Films that contain silver: ionisation energy, electron affinity and band gap

This section reports calculated values of the ionisation energy, electron affinity and band gap for 7 films that contain silver. All calculations were carried out in SIESTA at the PBEsol level. All calculations used structures that had previously been relaxed with PBE.

```
crystal,crystal structure,film,ionisation energy (eV),electron affinity (eV),band gap (eV)
Ba2AgAuBi2(11-20),P-6m2,5.0 Å,3.31,2.394,0.917
LaAgSO(100),P4/nmm,16.4 Å,3.92,2.744,1.180
Ag2Se(001),P2_12_12_1,3.8 Å,4.67,3.970,0.703
AgInTe2(11-20),R3m,9.3 Å,5.00,4.434,0.568
Ag2GeS3(010),Cmc2_1,3.5 Å,5.42,3.745,1.674
LiAgF2(100),Pmn2_1,4.7 Å,5.81,4.089,1.717
Li3AgBrCl3(100),I4mm,5.2 Å,6.41,3.011,3.400
```

The ionisation energy and the band gap show a broad tendency to go together. Crystals with a higher ionisation energy mostly also have a larger band gap. Against this tendency, AgInTe2(11-20) has a higher ionisation energy than Ba2AgAuBi2(11-20) (5.00 eV and 3.31 eV) but a smaller band gap (0.568 eV and 0.917 eV). The highest ionisation energy in the table belongs to Li3AgBrCl3(100) (6.41 eV), whereas the lowest ionisation energy is found for Ba2AgAuBi2(11-20) (3.31 eV).